Comparing minimum optical phonon frequency, lattice parameter a, maximum zone-centre phonon frequency without LO shift and density across crystals of space group I4mm that contain oxygen

Below are 13 crystals of space group I4mm that contain oxygen. Their minimum optical phonon frequency, lattice parameter a, maximum zone-centre phonon frequency without LO shift and density come from calculations with PET-OMat-S, run in UPET.

| crystal | min. optical phonon at Γ (cm⁻¹) | a (Å) | max. phonon at Γ, no LO shift (cm⁻¹) | density (g/cm³) |
|---|---|---|---|---|
| VWO5 | −556.19 | 5.210 | 965.5 | 4.3 |
| NbMoO5 | −529.19 | 5.326 | 908.8 | 3.4 |
| TiWO5 | −178.93 | 5.212 | 976.7 | 4.1 |
| HfWO5 | −169.40 | 5.360 | 990.8 | 5.3 |
| ZrWO5 | −166.44 | 5.384 | 977.3 | 4.2 |
| WSnO5 | −148.18 | 5.369 | 983.4 | 4.7 |
| Ca3VBiO7 | −145.25 | 4.137 | 681.0 | 4.7 |
| NaYVO4 | −82.76 | 3.822 | 675.7 | 4.4 |
| BaHfCuO4 | −67.59 | 3.821 | 616.0 | 7.7 |
| IrWO5 | −25.50 | 5.318 | 940.1 | 6.0 |
| NaLaVO4 | 79.97 | 3.869 | 685.1 | 5.0 |
| SrLaAlO4 | 112.94 | 3.798 | 633.8 | 5.8 |
| SrCeAlO4 | 113.04 | 3.779 | 656.3 | 6.0 |

The highest minimum optical phonon frequency in this set belongs to SrCeAlO4, and the lowest minimum optical phonon frequency belongs to VWO5. Their values are 113.04 cm⁻¹ and −556.19 cm⁻¹. Sorting the rows by density reveals a pattern. Crystals whose density is higher tend to have a minimum optical phonon frequency that is higher, though not in every case. Not every pair fits. Compare HfWO5 (density 5.3 g/cm³, minimum optical phonon frequency −169.40 cm⁻¹) with NaYVO4 (density 4.4 g/cm³, minimum optical phonon frequency −82.76 cm⁻¹). The density is higher for HfWO5, and yet the minimum optical phonon frequency is lower. A further exception comes from BaHfCuO4 and SrLaAlO4. Here BaHfCuO4 has a higher density of 7.7 g/cm³, while SrLaAlO4 has 5.8 g/cm³. Even so, the minimum optical phonon frequency of BaHfCuO4 is lower: −67.59 cm⁻¹ against 112.94 cm⁻¹. Down the group, the minimum optical phonon frequency changes without a consistent direction: TiWO5 −178.93 cm⁻¹, ZrWO5 −166.44 cm⁻¹, HfWO5 −169.40 cm⁻¹.

Read the negative entries with care. Each one marks an imaginary frequency, so the structure, as given, is not stable.